### Crystals with the cubic perovskite structure: band gaps

For 12 crystals with the cubic perovskite structure, the band gaps were calculated at the SCAN level using GPAW. The results are collected in the following table. Structural relaxation was carried out separately, with PBE, prior to these calculations. The mean atomic mass column is derived from the formula of each crystal, not calculated.

```
crystal,mean atomic mass (u),band gap (eV)
BaSnO3,60.8,0.97
SrSnO3,50.9,1.66
CsPbBr3,116.0,2.04
PbTiO3,60.6,2.04
BaTiO3,46.6,2.12
SrTiO3,36.7,2.25
PbZrO3,69.3,2.60
HfPbO3,86.7,2.71
BaZrO3,55.3,3.65
LaGaO3,51.3,3.82
SrZrO3,45.4,3.89
SrHfO3,62.8,4.25
```

Knowing the band gap of a crystal in this table says little about its mean atomic mass. Consider SrTiO3 2.25 eV, SrZrO3 3.89 eV, SrHfO3 4.25 eV. Only one element is exchanged, each time for the next one down the group, and the band gap rises every time.